Calculated volume per atom, Poisson's ratio, Grüneisen parameter and entropy at 298 K for crystals of space group P-43m

The table below lists the volume per atom, Poisson's ratio, Grüneisen parameter and entropy at 298 K of 6 crystals of space group P-43m, calculated with LDA in VASP.

| crystal | volume per atom (Å³) | Poisson's ratio | Grüneisen parameter at 300 K | entropy at 298 K (J/(K·mol of atoms)) |
|---|---|---|---|---|
| B4AsN3 | 7.5 | 0.16 | 1.12 | 7 |
| B4As3N | 11.2 | 0.16 | 0.95 | 13 |
| ZnBe3Se4 | 17.8 | 0.26 | 0.85 | 25 |
| Zn3BeSe4 | 20.3 | 0.30 | 0.82 | 32 |
| Na5Li3Te4 | 27.1 | 0.29 | 1.30 | 37 |
| Cd3HgSe4 | 27.5 | 0.38 | 0.30 | 44 |

The volume per atom ranges from 7.5 Å³ for B4AsN3 to 27.5 Å³ for Cd3HgSe4. Sorted by entropy at 298 K, the crystals line up in the same order as when sorted by volume per atom, and this holds for every one of them.

Because LDA usually underestimates volumes slightly, the densities it gives are slightly too high.